For 7 point defects in crystals that contain tellurium, the distance to the site's neighbours and change in volume per atom were calculated with r2SCAN+rVV10, using the unnamed code. The results are given in the following table.

| crystal | crystal structure | defect | mean distance to neighbours (Å) | change in volume (%) |
|---|---|---|---|---|
| ZrPtTeS3 | P3m1 | 3.7% As | 2.5016 | −0.12 |
| MgTe | wurtzite | Ge-doped, cell of 36 atoms | 2.7250 | −0.45 |
| Ge2Sb2Te5 | P-3m1 | 20% Si | 2.7892 | −10.69 |
| Sb2Te3 | R-3m | 25% Cu | 2.7976 | −10.28 |
| Li3TlTe3 | Pm-3m | Mg-doped, cell of 56 atoms | 2.9221 | −0.84 |
| MoTe2 | P6_3/mmc | K-doped, cell of 24 atoms | 3.1452 | 6.63 |
| Bi2TeO2 | I4/mmm | As-doped, cell of 25 atoms | 3.6984 | −0.83 |

The values of the change in volume per atom and of the distance to the site's neighbours appear unrelated in this table. Of all entries, K-doped MoTe2 has the largest change in volume per atom (6.63 %) and Ge2Sb2Te5 with 20% Si the smallest (−10.69 %). The change in volume per atom of Mg-doped Li3TlTe3 is −0.84 % and that of As-doped Bi2TeO2 is −0.83 %, almost equal. Their distance to the site's neighbours, however, differs clearly: 2.9221 Å against 3.6984 Å.